The following table collects calculated volume per atom and density for 14 crystals of space group P-6m2. We obtain them with AM05 in VASP 6.6.1. The formula alone fixes the mean atomic mass, so this column does not depend on the calculations.

| crystal | mean atomic mass (u) | volume per atom (Å³) | density (g/cm³) |
|---|---|---|---|
| Ge2Sn | 88.0 | 26.991 | 5.4 |
| Na2LiCuSe2 | 45.7 | 20.117 | 3.8 |
| MgSc2C2 | 27.6 | 15.389 | 3.0 |
| Ta3MoN4 | 86.9 | 10.415 | 13.8 |
| Ge2Pb | 117.5 | 28.908 | 6.7 |
| SiGe3 | 61.5 | 22.303 | 4.6 |
| Na2LiCuS2 | 30.1 | 17.796 | 2.8 |
| Sc2CO | 29.5 | 13.787 | 3.6 |
| LiNbNCl | 37.3 | 13.684 | 4.5 |
| Zr3Mn3Sn2 | 84.5 | 18.443 | 7.6 |
| Na2LiCuTe2 | 61.9 | 24.265 | 4.2 |
| Ti4AlGeC2 | 39.4 | 13.281 | 4.9 |
| TiPd4Ge | 91.0 | 14.672 | 10.3 |
| Ge2SnC | 69.0 | 19.295 | 5.9 |

The lowest density belongs to Na2LiCuS2 (2.8 g/cm³), the highest density to Ta3MoN4 (13.8 g/cm³). As a rule, the density is higher where the mean atomic mass is higher.

The tendency does not hold for Ge2Pb and Ta3MoN4. Although Ge2Pb has a higher mean atomic mass (117.5 u against 86.9 u), its density is lower than that of Ta3MoN4 (6.7 g/cm³ against 13.8 g/cm³). Each atom in Ge2Pb occupies 28.908 Å³, compared with 10.415 Å³ in Ta3MoN4. This larger volume per atom outweighs the heavier atoms of Ge2Pb and makes it the less dense crystal. With 88.0 u and 86.9 u, Ge2Sn and Ta3MoN4 almost match in mean atomic mass, yet they reach a density of 5.4 g/cm³ and 13.8 g/cm³.